Calculated surface energy and minimum direct gap for 13 films with (110) faces (PBE, Quantum ESPRESSO 7.5).

```json
[
  {"crystal": "Ba2S3(110)", "crystal structure": "I4_1md", "film": "8.6 Å", "surface energy (J/m²)": 0.371, "minimum direct gap (eV)": 2.2},
  {"crystal": "TiO2(110)", "crystal structure": "rutile", "film": "13.1 Å", "surface energy (J/m²)": 0.337, "minimum direct gap (eV)": 2.1},
  {"crystal": "CdS(110)", "crystal structure": "zinc blende", "film": "10.5 Å", "surface energy (J/m²)": 0.354, "minimum direct gap (eV)": 1.5},
  {"crystal": "PbSnS2(110)", "crystal structure": "Pmc2_1", "film": "8.9 Å", "surface energy (J/m²)": 0.212, "minimum direct gap (eV)": 1.3},
  {"crystal": "AlSb(110)", "crystal structure": "zinc blende", "film": "11.0 Å", "surface energy (J/m²)": 0.549, "minimum direct gap (eV)": 1.2},
  {"crystal": "CdSe(110)", "crystal structure": "zinc blende", "film": "13.2 Å", "surface energy (J/m²)": 0.267, "minimum direct gap (eV)": 1.1},
  {"crystal": "GaAs(110)", "crystal structure": "zinc blende", "film": "6.1 Å", "surface energy (J/m²)": 0.602, "minimum direct gap (eV)": 1.0},
  {"crystal": "Sc2AlN3(110)", "crystal structure": "I4/mmm", "film": "6.6 Å", "surface energy (J/m²)": 0.998, "minimum direct gap (eV)": 0.9},
  {"crystal": "ScN(110)", "crystal structure": "rock salt", "film": "9.6 Å", "surface energy (J/m²)": 2.599, "minimum direct gap (eV)": 0.8},
  {"crystal": "Sc3In2N5(110)", "crystal structure": "I4/mmm", "film": "6.9 Å", "surface energy (J/m²)": 0.932, "minimum direct gap (eV)": 0.7},
  {"crystal": "LiZnN(110)", "crystal structure": "half-Heusler", "film": "5.2 Å", "surface energy (J/m²)": 1.052, "minimum direct gap (eV)": 0.7},
  {"crystal": "Sc4AlN5(110)", "crystal structure": "I4/mmm", "film": "6.7 Å", "surface energy (J/m²)": 1.069, "minimum direct gap (eV)": 0.6},
  {"crystal": "Ba2AgSb(110)", "crystal structure": "Heusler", "film": "14.8 Å", "surface energy (J/m²)": 0.419, "minimum direct gap (eV)": 0.4}
]
```

Of all entries, Ba2S3(110) shows the largest minimum direct gap (2.2 eV) and Ba2AgSb(110) the smallest (0.4 eV). Where the minimum direct gap is larger, the surface energy tends to be lower. Against the trend, Sc2AlN3(110) has a surface energy of 0.998 J/m², higher than the 0.419 J/m² of Ba2AgSb(110), even though its minimum direct gap of 0.9 eV is larger than the 0.4 eV of Ba2AgSb(110). Taking only the 3 crystals that contain sulfur gives a mean minimum direct gap of 1.7 eV. All other entries give 0.9 eV.